The table below lists the formation energy and mean nearest-neighbour distance of 15 crystals of space group P6_3/mmc, calculated with optB86b-vdW in VASP 6.6.1. Unlike the other columns, the mean atomic mass comes from the formula alone, not from the calculations.

| crystal | formation energy (eV/atom) | mean atomic mass (u) | mean nearest-neighbour distance (Å) |
|---|---|---|---|
| WTe2 | −0.05 | 146.35 | 2.74 |
| WSe2 | −0.55 | 113.93 | 2.55 |
| Zn2Pb | 0.08 | 112.65 | 2.90 |
| Na2SnPb | −0.13 | 92.97 | 3.16 |
| LaZnSi | −0.67 | 77.46 | 2.70 |
| BaZnSi | −0.43 | 76.93 | 2.84 |
| Na2CdSn | −0.22 | 69.27 | 3.10 |
| Cr3Sn | 0.24 | 68.67 | 2.45 |
| FeNiGe | −0.16 | 62.39 | 2.40 |
| MnNiGe | −0.22 | 62.09 | 2.43 |
| SrZnSi | −0.48 | 60.36 | 2.76 |
| Cr3Ge | 0.05 | 57.15 | 2.46 |
| NbN | −1.08 | 53.46 | 2.23 |
| MgZn2 | −0.13 | 51.69 | 2.70 |
| Na2MgSn | −0.24 | 47.25 | 3.10 |

Cr3Sn has the highest formation energy in the set, at 0.24 eV/atom, while the lowest formation energy belongs to NbN, at −1.08 eV/atom. We see no consistent pattern linking mean atomic mass to formation energy among these crystals. WSe2 and Zn2Pb have nearly the same mean atomic mass (113.93 u and 112.65 u), but their formation energy differs clearly: −0.55 eV/atom against 0.08 eV/atom.